## Computed elastic constant C44, band gap and volume per atom of some crystals of the CdI2 type

The table collects calculated elastic constant C44, band gap and volume per atom for 7 crystals of the CdI2 type. The method was vdW-DF-cx, and the program SIESTA 5.4.2. Note the difference in kind: the mean atomic mass comes from the formula, not from the calculations.

```
crystal  mean atomic mass (u)  C44 (GPa)  band gap (eV)  volume per atom (Å³)
MgCl2                   31.74        6.4           5.60                  22.6
NbS2                    52.34       25.3           0.00                  18.5
GeSe2                   76.86       13.9           0.00                  22.6
MgI2                    92.70        7.6           3.52                  34.1
HfSe2                  112.14       17.5           0.30                  24.3
HfTe2                  144.56       21.5           0.00                  29.8
PtTe2                  150.09       37.7           0.00                  25.2
```

No crystal in the table exceeds PtTe2 in elastic constant C44, which reaches 37.7 GPa there, and none falls below MgCl2, at 6.4 GPa. By and large, the band gap falls as the elastic constant C44 rises in this table, so that a higher elastic constant C44 usually means a smaller band gap. Compare HfSe2 with GeSe2. The elastic constant C44 of HfSe2 is 17.5 GPa, that of GeSe2 13.9 GPa, and yet the band gap of HfSe2 (0.30 eV) is larger than that of GeSe2 (0.00 eV).